**Overview of minimum direct gap, effective hole mass and effective electron mass in crystals of four elements**

Here you will find 10 crystals of four elements together with their minimum direct gap, effective hole mass and effective electron mass. Every value comes from an LAK calculation run in VASP. Before these calculations, the crystal structures had been relaxed with r2SCAN.

| crystal | minimum direct gap (eV) | hole mass (mₑ) | electron mass (mₑ) |
|---|---|---|---|
| SnPb4Se2S3 (I4mm) | 0.37 | 0.18 | 0.2 |
| BaSrPt2O6 (P-6m2) | 2.42 | 1.92 | 0.9 |
| Y2TaNbO8 (P2) | 4.37 | 1.85 | 3.5 |
| K4AgAuBi2 (C2/m) | 1.31 | 1.25 | 0.2 |
| SnPb4Se2S3 (I4/mmm) | 0.66 | 0.19 | 0.2 |
| Cs2AgSbBr6 (Fm-3m) | 2.40 | 0.36 | 0.3 |
| Al5InSb4As2 (P3m1) | 0.97 | 0.21 | 0.1 |
| YScIn2N4 (Pm) | 1.88 | 0.67 | 0.3 |
| SrAgSF (P4/nmm) | 2.03 | 0.99 | 0.4 |
| CsAuC2N2 (R-3) | 3.66 | 1.73 | 0.7 |

As a rule of thumb for this set, the larger the minimum direct gap, the larger the effective electron mass, with some exceptions. An example that goes the other way: the minimum direct gap of Al5InSb4As2 (0.97 eV) is larger than that of SnPb4Se2S3 (I4mm) (0.37 eV), and still Al5InSb4As2 has a smaller effective electron mass, 0.1 mₑ compared with 0.2 mₑ.